**Table of distance to the site's neighbours, change in volume per atom and maximum gap near the Fermi level for point defects in crystals that contain phosphorus**

The table lists the distance to the site's neighbours, change in volume per atom and maximum gap near the Fermi level of 9 point defects in crystals that contain phosphorus, all calculated with r2SCAN in VASP 6.6.1.

| crystal | crystal structure | defect | mean distance to neighbours (Å) | change in volume (%) | max. gap near the Fermi level (eV) |
|---|---|---|---|---|---|
| Al4As3P | P-43m | Ni-doped, cell of 32 atoms | 2.3496 | −0.86 | 0.822 |
| AlGa6As5P2 | R3m | 16.7% Se | 2.5700 | 1.38 | 0.925 |
| CaCd2P2 | P-3m1 | 8.33% S | 2.8941 | 0.60 | 1.130 |
| K4HgP2 | R-3m | Sr-doped, cell of 28 atoms | 3.6238 | −1.43 | 1.240 |
| CsBa2PI2 | P-6m2 | Te-doped, cell of 24 atoms | 3.6074 | 0.01 | 1.612 |
| Al7As5P2 | R3m | Mg-doped, cell of 42 atoms | 2.5398 | 0.83 | 1.620 |
| Al3AsP2 | Imm2 | 11.1% S | 2.4563 | −0.73 | 1.764 |
| GaAlP2 | P-4m2 | Si-doped, cell of 32 atoms | 2.2834 | −0.93 | 1.793 |
| Cs3P2Cl9 | P-3m1 | As-doped, cell of 28 atoms | 2.3861 | 0.86 | 2.376 |

Of the crystals in the table, AlGa6As5P2 with 16.7% Se had the largest change in volume per atom, at 1.38 %, and Sr-doped K4HgP2 the smallest, at −1.43 %. The change in volume per atom and the distance to the site's neighbours appeared unrelated across the table.